### Calculated formation energy and density of crystals that contain ruthenium

For 11 crystals that contain ruthenium, the formation energy and density were calculated with vdW-DF-cx, using SIESTA 5.4.2, and the results are collected in the table. No calculation enters the mean atomic mass, which follows from the composition given by each formula.

| crystal | mean atomic mass (u) | formation energy (eV/atom) | density (g/cm³) |
|---|---|---|---|
| VRu (CsCl type) | 76.01 | -0.240 | 9.505 |
| ZrAl2Ru (F-43m) | 61.56 | -0.520 | 6.427 |
| Al2CoRu (P4/mmm) | 53.49 | -0.609 | 7.074 |
| NiRuSi2 (P2_1) | 53.98 | -0.618 | 7.347 |
| BaSrRu2O6 (Amm2) | 52.31 | -1.984 | 6.877 |
| NiRuSn8 (I-4c2) | 110.94 | -0.084 | 8.009 |
| Ni2Ru3 (P4/mmm) | 84.12 | 0.165 | 11.315 |
| V2MnRu (P4/mmm) | 64.47 | -0.304 | 8.619 |
| IrRu (WC type) | 146.64 | -0.036 | 17.642 |
| PdRuSn8 (I-4c2) | 115.72 | -0.181 | 8.044 |
| RuMo (WC type) | 98.51 | 0.064 | 11.306 |

- The formation energy spans from -1.984 eV/atom for BaSrRu2O6 to 0.165 eV/atom for Ni2Ru3.
- In most pairs of crystals, the one with the higher formation energy also has the higher mean atomic mass.
- The formation energy of Ni2Ru3 is higher than that of PdRuSn8, 0.165 eV/atom compared with -0.181 eV/atom, and still its mean atomic mass is lower: 84.12 u for Ni2Ru3, 115.72 u for PdRuSn8.